Crystals of space group C2/m: mean nearest-neighbour distance, density and minimum direct gap

We begin with a table of 6 crystals of space group C2/m and their mean nearest-neighbour distance, density and minimum direct gap. The values come from calculations with r2SCAN+SOC, carried out in the unnamed plane-wave code. Unlike the other columns, the mean atomic mass does not come from the calculations but from the formula of each crystal.

| crystal | mean atomic mass (u) | mean nearest-neighbour distance (Å) | density (g/cm³) | minimum direct gap (eV) |
|---|---|---|---|---|
| Mg6Te5Se | 72 | 2.87 | 4.709 | 1.062 |
| Ta2O5 | 63 | 1.87 | 5.991 | 3.820 |
| SrTaNO2 | 63 | 2.13 | 7.928 | 1.390 |
| ZrIn2F6 | 48 | 2.12 | 4.148 | 3.301 |
| Si4Sn | 46 | 2.39 | 3.387 | 0.736 |
| Si4Ge | 37 | 2.36 | 2.979 | 1.109 |

If we compare the minimum direct gap with the mean nearest-neighbour distance, we see a general tendency for a larger minimum direct gap to come with a smaller mean nearest-neighbour distance. We should not read too much into this tendency. For Mg6Te5Se the minimum direct gap is 1.062 eV and for Si4Sn it is 0.736 eV, so Mg6Te5Se has the larger minimum direct gap. Its mean nearest-neighbour distance, however, is larger, at 2.87 Å against 2.39 Å. Among the crystals in the table, Mg6Te5Se has the largest mean nearest-neighbour distance (2.87 Å), and Ta2O5 has the smallest mean nearest-neighbour distance (1.87 Å).